## Crystals that contain tin and their formation energy and maximum zone-centre phonon frequency without LO shift

This page gathers formation energy and maximum zone-centre phonon frequency without LO shift for 9 crystals that contain tin. None of these numbers are measured. They come from MACE-MPA-0 calculations run in MACE 0.3.16.

| crystal | structure | formation energy (eV/atom) | max. phonon at Γ, no LO shift (cm⁻¹) |
|---|---|---|---|
| InCuSn2O6 | R3 | -1.4970 | 565 |
| BaSnS3 | P6_3/mmc | -1.0392 | 321 |
| Ni3Cu3Sn2 | Pm | -0.0968 | 218 |
| Si5Sn2Pb | Cm | 0.2147 | 378 |
| CdCuSnO3 | Pmm2 | -0.9716 | 554 |
| Hg4SnS5 | R-3m | -0.0687 | 204 |
| VSnS4 | Cmmm | -0.4166 | 338 |
| GeSnO3 | Amm2 | -1.3935 | 670 |
| Zn6SnO7 | Imm2 | -1.4576 | 492 |

If you compare pairs of crystals, the one with the higher maximum zone-centre phonon frequency without LO shift mostly has the lower formation energy. An example that breaks the pattern: Si5Sn2Pb (maximum zone-centre phonon frequency without LO shift 378 cm⁻¹, formation energy 0.2147 eV/atom) and BaSnS3 (maximum zone-centre phonon frequency without LO shift 321 cm⁻¹, formation energy -1.0392 eV/atom). Although the maximum zone-centre phonon frequency without LO shift of Si5Sn2Pb is higher, its formation energy is higher. Averaged over the 4 crystals that contain oxygen, the formation energy is -1.3299 eV/atom, compared with -0.2813 eV/atom for the rest.